For 12 crystals of space group I4_1/amd, mean nearest-neighbour distance, formation energy and density of states near the Fermi level were calculated with r2SCAN, using VASP. The results are tabulated below. Atomic masses were taken from the formulas. They are not calculation output.

<table>
<tr><th>crystal</th><th>mean atomic mass (u)</th><th>mean nearest-neighbour distance (Å)</th><th>formation energy (eV/atom)</th><th>DOS within 0.2 eV of the Fermi level (states/eV per atom)</th></tr>
<tr><td>CrB</td><td>31.40</td><td>1.96</td><td>−0.40</td><td>0.50</td></tr>
<tr><td>Al2Co</td><td>37.63</td><td>2.44</td><td>−0.30</td><td>0.52</td></tr>
<tr><td>TiNbN2</td><td>42.20</td><td>2.13</td><td>−1.57</td><td>0.45</td></tr>
<tr><td>RuO2</td><td>44.36</td><td>1.97</td><td>−1.00</td><td>0.59</td></tr>
<tr><td>MoB</td><td>53.38</td><td>2.09</td><td>−0.52</td><td>0.31</td></tr>
<tr><td>TiSe2</td><td>68.60</td><td>2.52</td><td>−1.10</td><td>0.22</td></tr>
<tr><td>TaO2</td><td>70.98</td><td>2.01</td><td>−2.80</td><td>0.21</td></tr>
<tr><td>ZnHgO2</td><td>74.49</td><td>2.10</td><td>−0.83</td><td>0.12</td></tr>
<tr><td>AuO2</td><td>76.32</td><td>2.02</td><td>0.24</td><td>0.31</td></tr>
<tr><td>BiO2</td><td>80.33</td><td>2.22</td><td>−1.01</td><td>0.24</td></tr>
<tr><td>Ge2Sn</td><td>87.99</td><td>2.55</td><td>0.05</td><td>0.04</td></tr>
<tr><td>WB</td><td>97.33</td><td>2.10</td><td>−0.37</td><td>0.28</td></tr>
</table>

The highest density of states near the Fermi level in the table belongs to RuO2 (0.59 states/eV per atom), the lowest to Ge2Sn (0.04 states/eV per atom). A higher mean atomic mass generally goes with a lower density of states near the Fermi level, though not in every case. The tendency does not hold for WB and ZnHgO2. Despite a higher mean atomic mass (97.33 u against 74.49 u), WB has a higher density of states near the Fermi level, 0.28 states/eV per atom against 0.12 states/eV per atom. Density of states near the Fermi level drops steadily along the series CrB 0.50 states/eV per atom, MoB 0.31 states/eV per atom, WB 0.28 states/eV per atom.